This table holds the distance to the site's neighbours and change in volume per atom of 17 zinc-doped crystals. The numbers come from SevenNet-0+D3(BJ) calculations run in SevenNet 0.13.0.

| crystal | crystal structure | defect | mean distance to neighbours (Å) | change in volume (%) |
|---|---|---|---|---|
| MgIn4HgS8 | F-43m | Zn-doped, cell of 56 atoms | 2.3530 | -1.14 |
| In4TeSe2S | P3m1 | Zn-doped, cell of 32 atoms | 2.5388 | -0.88 |
| ScInCu2O4 | P-3m1 | Zn-doped, −1% biaxial strain in the (0001) plane, cell of 32 atoms | 2.1239 | -0.82 |
| GaInSe2 | P-6m2 | Zn-doped, cell of 32 atoms | 2.5067 | -0.80 |
| Ga4Se3S | P3m1 | Zn-doped, +2% biaxial strain in the (0001) plane, cell of 32 atoms | 2.4624 | -0.47 |
| AlGaSeS | P3m1 | Zn-doped, cell of 32 atoms | 2.3573 | -0.13 |
| AlGaIn2P4 | P3m1 | Zn-doped, cell of 32 atoms | 2.4002 | 0.01 |
| GaP | wurtzite | Zn-doped, cell of 36 atoms | 2.3558 | 0.17 |
| Ga5InP6 | Pmm2 | Zn-doped, cell of 24 atoms | 2.3603 | 0.21 |
| CaMgSi2O6 | C2/c | Zn-doped, cell of 40 atoms | 2.1107 | 0.35 |
| LiTaO3 | R3c | Zn-doped, cell of 70 atoms | 2.1670 | 0.69 |
| Ga3InN4 | P6_3mc | Zn-doped, cell of 32 atoms | 2.0311 | 0.95 |
| AlGaIn2O6 | P-6m2 | Zn-doped, cell of 40 atoms | 2.0491 | 1.32 |
| CsAlO2 | Fd-3m | Zn-doped, cell of 32 atoms | 1.9513 | 1.66 |
| ScAl2InO6 | P-3m1 | Zn-doped, cell of 30 atoms | 2.0558 | 2.24 |
| Al5HO8 | P6_3mc | Zn-doped, cell of 28 atoms | 2.0314 | 2.38 |
| Al2SiO5 | Pnnm | Zn-doped, cell of 32 atoms | 1.9752 | 2.40 |

Compare the change in volume per atom and distance to the site's neighbours columns. Mostly, where the change in volume per atom is larger, the distance to the site's neighbours is smaller. The trend is not strict. For Zn-doped Ga5InP6 the change in volume per atom is 0.21 %, for Zn-doped ScInCu2O4 it is -0.82 %. So Zn-doped Ga5InP6 has the larger change in volume per atom. But the distance to the site's neighbours of Zn-doped Ga5InP6 (2.3603 Å) is larger than that of Zn-doped ScInCu2O4 (2.1239 Å). There is a further exception. Zn-doped Ga4Se3S has a larger change in volume per atom than Zn-doped MgIn4HgS8, -0.47 % against -1.14 %. Its distance to the site's neighbours, however, is larger. The values are 2.4624 Å for Zn-doped Ga4Se3S and 2.3530 Å for Zn-doped MgIn4HgS8.